# Crystals of three elements, calculated density of states near the Fermi level and density

This memo covers 6 crystals of three elements. Their density of states near the Fermi level and density were calculated with the unnamed plane-wave code using r2SCAN+D3(BJ)-ATM, and the results are tabulated below. Unlike the other columns, the mean atomic mass is fixed by the formula and not calculated.

```
crystal   structure  DOS within 0.2 eV of the Fermi level (states/eV per atom)  mean atomic mass (u)  density (g/cm³)
Hf3MoN4        Cmmm                                                       0.22                 85.93            12.73
Ti4C3O         R-3m                                                       0.38                 30.44             5.04
InCuO2         P3m1                                                       0.40                 52.59             6.40
Ti3NbGe2       I4mm                                                       0.73                 63.63             6.58
V2SeS         P-6m2                                                       0.87                 53.23             6.24
HfTi3Ge2       I4mm                                                       0.89                 77.89             7.72
```

At the top of the range for density is Hf3MoN4, with 12.73 g/cm³. At the bottom is Ti4C3O, with 5.04 g/cm³. There is a general tendency for the density to be higher where the mean atomic mass is higher. V2SeS and InCuO2 are an exception: the mean atomic mass of V2SeS is higher (53.23 u against 52.59 u), but its density of 6.24 g/cm³ is lower than that of InCuO2 (6.40 g/cm³). Density equals the mean atomic mass divided by the volume per atom. With mass in u and volume in Å³, multiplying by 1.6605 gives g/cm³.